# Calculated change in volume per atom and distance to the site's neighbours for zinc-doped crystals

This table covers 14 zinc-doped crystals and gives change in volume per atom and distance to the site's neighbours for each. The values come from GFN1-xTB calculations run in tblite.

```json
[
  {"crystal": "In6SbP5", "crystal structure": "Pm", "defect": "Zn-doped, cell of 24 atoms", "change in volume (%)": -0.8, "mean distance to neighbours (Å)": 2.519},
  {"crystal": "InAs", "crystal structure": "wurtzite", "defect": "Zn-doped, cell of 48 atoms", "change in volume (%)": -0.6, "mean distance to neighbours (Å)": 2.531},
  {"crystal": "In6AsP5", "crystal structure": "C222", "defect": "Zn-doped, cell of 24 atoms", "change in volume (%)": -0.6, "mean distance to neighbours (Å)": 2.520},
  {"crystal": "Ir", "crystal structure": "fcc", "defect": "Zn-doped, cell of 27 atoms", "change in volume (%)": 0.0, "mean distance to neighbours (Å)": 2.753},
  {"crystal": "AlGa2As3", "crystal structure": "P6_3mc", "defect": "Zn-doped, cell of 36 atoms", "change in volume (%)": 0.1, "mean distance to neighbours (Å)": 2.550},
  {"crystal": "Al3Ga2As5", "crystal structure": "R3m", "defect": "Zn-doped, cell of 30 atoms", "change in volume (%)": 0.1, "mean distance to neighbours (Å)": 2.533},
  {"crystal": "Ga3As2P", "crystal structure": "P3m1", "defect": "Zn-doped, cell of 24 atoms", "change in volume (%)": 0.2, "mean distance to neighbours (Å)": 2.538},
  {"crystal": "Ag4Br3Cl", "crystal structure": "Pm-3m", "defect": "Zn-doped, cell of 32 atoms", "change in volume (%)": 0.2, "mean distance to neighbours (Å)": 2.931},
  {"crystal": "Ru", "crystal structure": "hcp", "defect": "Zn-doped, cell of 36 atoms", "change in volume (%)": 0.6, "mean distance to neighbours (Å)": 2.775},
  {"crystal": "Al4As3P", "crystal structure": "P-43m", "defect": "Zn-doped, cell of 32 atoms", "change in volume (%)": 0.8, "mean distance to neighbours (Å)": 2.542},
  {"crystal": "Al3BAs4", "crystal structure": "Amm2", "defect": "Zn-doped, cell of 32 atoms", "change in volume (%)": 3.0, "mean distance to neighbours (Å)": 2.619},
  {"crystal": "B4AsN3", "crystal structure": "Pmm2", "defect": "Zn-doped, cell of 32 atoms", "change in volume (%)": 3.2, "mean distance to neighbours (Å)": 1.911},
  {"crystal": "BN", "crystal structure": "wurtzite", "defect": "Zn-doped, cell of 48 atoms", "change in volume (%)": 3.2, "mean distance to neighbours (Å)": 1.826},
  {"crystal": "Sc2Ga5InN8", "crystal structure": "P-42m", "defect": "Zn-doped, cell of 32 atoms", "change in volume (%)": 5.7, "mean distance to neighbours (Å)": 2.159}
]
```

The largest change in volume per atom belongs to Zn-doped Sc2Ga5InN8 (5.7 %), and the smallest change in volume per atom to Zn-doped In6SbP5 (-0.8 %). Across these rows, change in volume per atom and distance to the site's neighbours vary without a clear pattern. The crystals that contain nitrogen, 3 of them, have a mean change in volume per atom of 4.0 %. For those that do not, it is 0.3 %.